Calculations with SevenNet-0+D3(BJ) in SevenNet were carried out for 17 point defects in crystals that contain zinc, and the resulting defect formation energy and outward shift of the neighbours are collected in the table.

| crystal | crystal structure | defect | defect formation energy (eV) | mean outward shift of neighbours (Å) |
|---|---|---|---|---|
| Zn2NCl | P3m1 | Zn vacancy (3-fold site), +2% biaxial strain in the (0001) plane, cell of 35 atoms | 4.2 | 0.42 |
| SrZnSbF | P4/nmm | F vacancy, cell of 31 atoms | 5.4 | 0.16 |
| ZnF2 | Pbcn | Zn vacancy, cell of 23 atoms | 0.6 | 0.15 |
| MgZn4SeS4 | R3m | Se-on-S antisite (site 3 of 4), cell of 30 atoms | 0.4 | 0.08 |
| Mg3ZnF8 | Pmmm | Zn-on-Mg antisite (site 2 of 3), cell of 36 atoms | 3.8 | 0.04 |
| MgZnO2 | P3m1 | O vacancy (site 5 of 6), cell of 47 atoms | 6.1 | -0.03 |
| Mg5ZnO6 | C2/m | O vacancy (next to 5 Mg and 1 Zn), cell of 35 atoms | 6.8 | -0.04 |
| ZnGeN2 | R-3m | Ge-on-Zn antisite, cell of 28 atoms | 2.4 | -0.04 |
| Sc3Zn2InO8 | Cm | O vacancy (site 5 of 8), cell of 27 atoms | 4.6 | -0.08 |
| Zn2AlGa3O8 | R-3m | O vacancy (next to 1 Al, 2 Ga and 1 Zn), cell of 27 atoms | 5.9 | -0.10 |
| Zn5CdO6 | P3m1 | O vacancy (site 5 of 6), cell of 35 atoms | 4.4 | -0.12 |
| Zn3SeS2 | I-4m2 | Se vacancy, −1.5% biaxial strain in the (001) plane, cell of 29 atoms | 3.6 | -0.14 |
| MgZnSeS | P3m1 | Mg vacancy (next to 1 S and 3 Se), cell of 47 atoms | 4.2 | -0.25 |
| ZnCdSe2 | Pmc2_1 | Cd vacancy, cell of 31 atoms | 2.2 | -0.30 |
| ZnGeAs2 | I-42d | Zn vacancy, cell of 31 atoms | 1.2 | -0.31 |
| Zn4CdS5 | R3m | S vacancy (site 1 of 5), cell of 29 atoms | 2.4 | -0.32 |
| MgZn4Se4S | R3m | Se vacancy (site 3 of 4), cell of 29 atoms | 3.7 | -0.32 |

Within this table, defect formation energy cannot be predicted from outward shift of the neighbours in any evident way. Of the crystals listed, 3 contain fluorine. Their mean outward shift of the neighbours is 0.12 Å, against -0.11 Å for the remainder.